The table lists the electron affinity and ionisation energy of 13 films that contain oxygen, calculated at the PBE level with SIESTA 5.4.2.

```
crystal         crystal structure                    film  electron affinity (eV)  ionisation energy (eV)
LuGa3O6(0001)                   –  9 Å, Lu at the surface                     0.7                     2.8
Li2PdO2(010)                 Immm                   3.8 Å                     2.6                     3.8
BaAgO2(001)                     –  9 Å, Ba at the surface                     3.2                     3.9
LaLuO3(11-20)                P3m1                   3.8 Å                     1.0                     4.3
YScO3(11-20)                 P3m1                   7.1 Å                     1.1                     4.3
Bi2SeO2(101)               I4/mmm                   7.5 Å                     3.0                     4.7
ZnO(11-20)               wurtzite                   8.2 Å                     4.3                     5.9
MgZn2O3(010)                 Imm2                  14.7 Å                     4.3                     6.0
LaNbSi2O8(100)              I-4m2                  10.3 Å                     4.5                     6.9
Cu2GeO4(101)                I-42m                   4.1 Å                     6.8                     6.9
YNbO4(010)                   C2/c                  11.1 Å                     3.6                     6.9
HfTiO4(100)               P-42_1m                   7.1 Å                     4.8                     7.4
TiO2(001)                  P2_1/c                  10.0 Å                     4.7                     7.4
```

Crystals with a larger electron affinity tend to have a higher ionisation energy. This tendency is not without exceptions. Although Li2PdO2(010) has the larger electron affinity (2.6 eV against 1.0 eV for LaLuO3(11-20)), its ionisation energy of 3.8 eV is lower than that of LaLuO3(11-20), 4.3 eV.